This table holds 17 crystals of three elements. Each row gives the transverse speed of sound, Poisson's ratio, density and shear modulus, calculated with PET-OMat-S in UPET.

| crystal | transverse speed of sound (km/s) | Poisson's ratio | density (g/cm³) | shear modulus (GPa) |
|---|---|---|---|---|
| ThErAu2 (Pmma) | 1.13 | 0.411 | 13.127 | 16.9 |
| Hf2TiMo (Heusler) | 1.41 | 0.413 | 10.954 | 21.6 |
| NaAgSe (Pnma) | 1.77 | 0.318 | 5.283 | 16.5 |
| Mg5Te4S (R3m) | 1.88 | 0.348 | 3.440 | 12.1 |
| ScAgSe2 (P4/mmm) | 1.88 | 0.370 | 5.993 | 21.3 |
| AlCo2Pt (I4/mmm) | 2.28 | 0.345 | 11.054 | 57.3 |
| Li2AlPd (F-43m) | 2.59 | 0.310 | 4.315 | 28.9 |
| Ga2MoB2 (Imm2) | 2.67 | 0.352 | 6.749 | 48.0 |
| ZnCr4Ga (P4/nmm) | 3.10 | 0.148 | 7.405 | 71.2 |
| TaNbS8 (P422) | 3.31 | 0.178 | 4.725 | 51.7 |
| Cr3CuN (Pm-3m) | 3.52 | 0.300 | 7.168 | 88.8 |
| Mg2SnO4 (Imma) | 3.84 | 0.278 | 4.579 | 67.7 |
| Ta4VN5 (P-6m2) | 3.99 | 0.236 | 13.316 | 212.1 |
| VWN2 (Pmma) | 4.48 | 0.224 | 11.437 | 229.7 |
| Al2Si2O7 (Fd-3m) | 4.68 | 0.347 | 3.936 | 86.3 |
| YScN2 (Cm) | 4.97 | 0.200 | 5.109 | 126.3 |
| FeWB8 (C2/m) | 5.29 | 0.211 | 6.782 | 189.5 |

As a rule, a higher transverse speed of sound comes with a higher shear modulus. The rule is a tendency, not a law. Hf2TiMo has a transverse speed of sound of 1.41 km/s and a shear modulus of 21.6 GPa. Mg5Te4S has a higher transverse speed of sound, 1.88 km/s. Its shear modulus, 12.1 GPa, is nonetheless lower. This pair goes against the trend. At the top of the shear modulus scale stands VWN2, with 229.7 GPa. At the bottom stands Mg5Te4S, with 12.1 GPa. Group the crystals. Those that contain nitrogen (4 of them) average 164.2 GPa in shear modulus. The remaining ones average 53.0 GPa.